For 10 crystals that contain gallium, the table reports densities of states near the Fermi level as obtained from calculations with rSCAN. These calculations were carried out in GPAW. The atomic positions and cell shapes had been optimised with PBE in advance. Mean atomic masses are fixed by the composition. They do not depend on the calculations.

```
crystal            mean atomic mass (u)  DOS within 0.2 eV of the Fermi level (states/eV per atom)
Ga2Fe3Co3C (P4mm)                    55                                                        0.5
Ga2AsN (P3m1)                        57                                                        0.1
GaNi6Bi (Pmm2)                       79                                                        0.8
BaSrGa4 (Pmmm)                       84                                                        0.4
GaSb (WC type)                       96                                                        0.5
GaSe (NiAs type)                     74                                                        0.3
Cr4AlGaC2 (P-6m2)                    41                                                        0.8
GaInAsN (Pmm2)                       68                                                        0.2
KZn2Ga2 (P4/nmm)                     62                                                        0.4
SrZn2Ga2 (P4/nmm)                    72                                                        0.3
```

No systematic trend links the density of states near the Fermi level to the mean atomic mass in this set.